For 9 crystals that contain gallium, the densities of states near the Fermi level given below were obtained from SCAN calculations performed with VASP. The crystal structures had previously been relaxed with r2SCAN. The values of the mean atomic mass derive from the formula of each crystal, not from the calculations.

| crystal | structure | DOS within 0.2 eV of the Fermi level (states/eV per atom) | mean atomic mass (u) |
|---|---|---|---|
| Ga4C | P-43m | 0.30 | 58.2 |
| TiGaNi | P-62m | 0.53 | 58.8 |
| Ga2TeS | R-3m | 0.42 | 74.8 |
| GaInSb2 | P4/mmm | 0.55 | 107.0 |
| Al2GaSbN2 | Cm | 0.15 | 45.6 |
| AlGaInAs3 | I4mm | 0.32 | 72.7 |
| GaSi | I-4m2 | 0.41 | 48.9 |
| MgGaIn2 | I-4m2 | 0.35 | 80.9 |
| LuGa2Ni2 | I4/mmm | 0.74 | 86.4 |

The density of states near the Fermi level ranges from 0.15 states/eV per atom for Al2GaSbN2 to 0.74 states/eV per atom for LuGa2Ni2. For most of the crystals, a higher density of states near the Fermi level goes together with a higher mean atomic mass. One departure from the trend involves TiGaNi and MgGaIn2: TiGaNi has the higher density of states near the Fermi level of the two (0.53 states/eV per atom versus 0.35 states/eV per atom) but the lower mean atomic mass (58.8 u versus 80.9 u).